Shear modulus and band gap for a set of crystals of space group Pa-3

Below are 7 crystals of space group Pa-3 with their shear modulus and band gap, all calculated with r2SCAN using GPAW.

```json
[
  {"crystal": "PtP2", "shear modulus (GPa)": 132.18, "band gap (eV)": 1.3},
  {"crystal": "PdP2", "shear modulus (GPa)": 100.01, "band gap (eV)": 0.2},
  {"crystal": "PtAs2", "shear modulus (GPa)": 99.01, "band gap (eV)": 0.3},
  {"crystal": "PdAs2", "shear modulus (GPa)": 63.21, "band gap (eV)": 0.0},
  {"crystal": "GaP", "shear modulus (GPa)": 62.58, "band gap (eV)": 0.5},
  {"crystal": "PtTe2", "shear modulus (GPa)": 28.09, "band gap (eV)": 0.0},
  {"crystal": "PdTe2", "shear modulus (GPa)": 22.53, "band gap (eV)": 0.0}
]
```

The highest shear modulus belongs to PtP2, at 132.18 GPa, and the lowest shear modulus to PdTe2, at 22.53 GPa. As a tendency, the shear modulus is higher where the band gap is larger. The tendency does not hold for GaP against PdP2. With a band gap of 0.5 eV against 0.2 eV, GaP still has a shear modulus of 62.58 GPa, which is lower than the 100.01 GPa of PdP2. For the 3 crystals that contain phosphorus, the mean shear modulus is 98.26 GPa. For the rest it is 53.21 GPa.